For 7 crystals that contain germanium, the table gives minimum direct gaps. The values come from rSCAN calculations that I run in GPAW. The geometries are those relaxed with r2SCAN, a separate step with another method. The mean atomic mass is not a calculated result. It follows from the formula alone.

| crystal | structure | mean atomic mass (u) | minimum direct gap (eV) |
|---|---|---|---|
| Si2GeSnO8 | C2 | 31 | 4.121 |
| Si2GeSnO8 | Imm2 | 31 | 3.426 |
| GeC5 | P3m1 | 22 | 2.896 |
| TiGeO3 | Amm2 | 34 | 2.507 |
| Li2MgGeSe4 | I-42m | 53 | 2.138 |
| Ge3Sn3N8 | P-6 | 49 | 1.170 |
| MgCu2GeSe4 | I-42m | 67 | 0.442 |

The mean atomic mass and the minimum direct gap mostly run against each other. A higher mean atomic mass usually comes with a smaller minimum direct gap. Against this tendency, Si2GeSnO8 (C2) has a higher mean atomic mass than GeC5 (31 u against 22 u) and yet a larger minimum direct gap (4.121 eV against 2.896 eV). MgCu2GeSe4 has the smallest minimum direct gap, 0.442 eV, and Si2GeSnO8 (C2) the largest, 4.121 eV.